This table covers 11 point defects in crystals that contain tellurium. For each of them it gives the maximum shift of a host atom, defect formation energy and outward shift of the neighbours. The values come from PET-OMat-S+D3(BJ) calculations run in UPET 0.3.1.

```
crystal      crystal structure                                                                        defect  max. shift of a host atom (Å)  defect formation energy (eV)  mean outward shift of neighbours (Å)
CuAgHgSnTe4                I-4                                           Hg-on-Cu antisite, cell of 32 atoms                          0.271                          0.23                                 0.256
BiSbTe2                   P3m1                             Te-on-Bi antisite (site 1 of 3), cell of 36 atoms                          0.097                          0.93                                -0.035
CdHgTeSe                  P3m1                                                  Te vacancy, cell of 35 atoms                          0.845                          1.35                                -0.449
Sb2Te2Se                    P1                                    Te vacancy (site 1 of 4), cell of 29 atoms                          0.247                          1.40                                -0.136
Sb2Te3                    R-3m                                    Te vacancy (6-fold site), cell of 34 atoms                          0.165                          1.47                                -0.017
Bi3SbTe5S                   Pm                                    Bi vacancy (site 2 of 3), cell of 29 atoms                          0.277                          1.83                                -0.089
Ga2TeS                   P-6m2  Ga-on-S antisite, +1.5% biaxial strain in the (0001) plane, cell of 32 atoms                          0.154                          2.45                                 0.040
Ga2TeSe                  P-6m2                          Ga vacancy (next to 1 Ga and 3 Se), cell of 31 atoms                          0.480                          2.47                                -0.062
Ga8Te3Se3S2               P3m1                                    Se vacancy (site 2 of 3), cell of 47 atoms                          0.334                          3.01                                -0.331
W2TeSe3                   P3m1                             Te-on-W antisite (next to 6 Se), cell of 24 atoms                          0.228                          4.31                                 0.172
Sr3Te2Se                 P-6m2                                                  Se vacancy, cell of 23 atoms                          0.034                          4.81                                 0.034
```

No crystal in the table exceeds the defect formation energy of the Se vacancy in Sr3Te2Se, which is 4.81 eV. None falls below that of the Hg-on-Cu antisite in CuAgHgSnTe4, which is 0.23 eV. The defect formation energy and the maximum shift of a host atom show no clear relation in this table. Split the table into the 6 crystals that contain selenium and the others. The mean defect formation energy is 2.89 eV in the first group. It is 1.38 eV in the second. All defects are taken as neutral. Atoms are exchanged with the pure elements.